Computed ionisation energy and electron affinity for films with (010) faces

Calculations with LDA in Quantum ESPRESSO supply the ionisation energy and electron affinity of 15 films with (010) faces, which the following table sets side by side.

```
crystal          crystal structure             film  ionisation energy (eV)  electron affinity (eV)
SiSn(010)                     Imm2  4.2 Å, H-capped                   4.500                   3.940
KNO3(010)                     Pnma           10.6 Å                   6.386                   4.010
ZrPbS3(010)                   Pnma            7.4 Å                   6.130                   4.606
LaYO3(010)                  P2_1/m            3.7 Å                   4.877                   1.748
HfTiO4(010)                     Pc            4.9 Å                   8.090                   4.623
Pb2SeS(010)                   C2/m            8.4 Å                   4.830                   3.801
Zn3SeS2(010)                    Cc           11.4 Å                   6.038                   3.904
Si2Ge3Sn(010)                 Imm2  6.0 Å, H-capped                   4.367                   3.483
BaZn2As2(010)                 Pnma            8.4 Å                   3.969                   3.292
Sc2GeTe3Se(010)               Imm2            8.6 Å                   4.623                   4.424
CdSb(010)                     Pbca           12.2 Å                   4.584                   4.245
TaSeN(010)                  P2_1/c            8.6 Å                   6.176                   6.045
NbAlO4(010)                   Cmmm            9.7 Å                   7.363                   5.937
Ga3AlN4(010)                    Cm            6.3 Å                   6.123                   3.968
BiSeI(010)                    Pnma            4.2 Å                   6.203                   4.480
```

The ionisation energy ranges from 3.969 eV for BaZn2As2(010) up to 8.090 eV for HfTiO4(010). Crystals with a larger electron affinity mostly have a higher ionisation energy as well. Compare SiSn(010) with LaYO3(010). The electron affinity is larger for SiSn(010), 3.940 eV against 1.748 eV, and still the ionisation energy of SiSn(010) is lower: 4.500 eV against 4.877 eV. Compare CdSb(010) with Zn3SeS2(010) and the rule fails again. The electron affinity is larger for CdSb(010), 4.245 eV rather than 3.904 eV. The ionisation energy, however, is lower for CdSb(010): 4.584 eV, where Zn3SeS2(010) has 6.038 eV. The 4 crystals that contain oxygen have a mean ionisation energy of 6.679 eV, while the others average 5.231 eV.